**Table of minimum direct gap, surface energy and electron affinity for films with (10-10) faces that contain oxygen**

Calculations with PBE in CP2K provide the minimum direct gap, surface energy and electron affinity of 9 films with (10-10) faces that contain oxygen, which are given in the table below.

| crystal | crystal structure | film | minimum direct gap (eV) | surface energy (J/m²) | electron affinity (eV) |
|---|---|---|---|---|---|
| KAlMo2O8(10-10) | P-3m1 | 4.9 Å | 0.75 | 1.927 | 5.8 |
| SiO2(10-10) | P3_121 | 11.6 Å | 2.32 | 2.336 | 5.2 |
| NaInO2(10-10) | R-3m | 5.7 Å | 0.66 | 1.454 | 5.1 |
| ZnO(10-10) | wurtzite | 14.2 Å | 0.84 | 0.837 | 5.0 |
| MgZnO2(10-10) | R-3m | 4.4 Å | 0.87 | 1.790 | 3.3 |
| HfSiO4(10-10) | P6_3mc | 5.1 Å | 4.67 | 0.428 | 3.1 |
| V2Tl4O7(10-10) | P-3m1 | 10.5 Å | 2.73 | 0.176 | 3.0 |
| MgO(10-10) | P6_3/mmc | 18.3 Å | 3.12 | 1.082 | 2.1 |
| K2Si2Pb2O7(10-10) | P-3 | 9.9 Å | 3.30 | 0.408 | 1.4 |

On the whole, the crystals with the larger electron affinity are those with the smaller minimum direct gap. SiO2(10-10) and ZnO(10-10) form an exception: with electron affinity values of 5.2 eV and 5.0 eV, the minimum direct gap of SiO2(10-10) (2.32 eV) is larger than that of ZnO(10-10) (0.84 eV). Another case that does not follow the tendency concerns HfSiO4(10-10) and MgO(10-10). HfSiO4(10-10) has the larger electron affinity of the two (3.1 eV compared with 2.1 eV), whereas its minimum direct gap is larger, at 4.67 eV compared with 3.12 eV for MgO(10-10). The minimum direct gap is largest for HfSiO4(10-10), at 4.67 eV, and smallest for NaInO2(10-10), at 0.66 eV.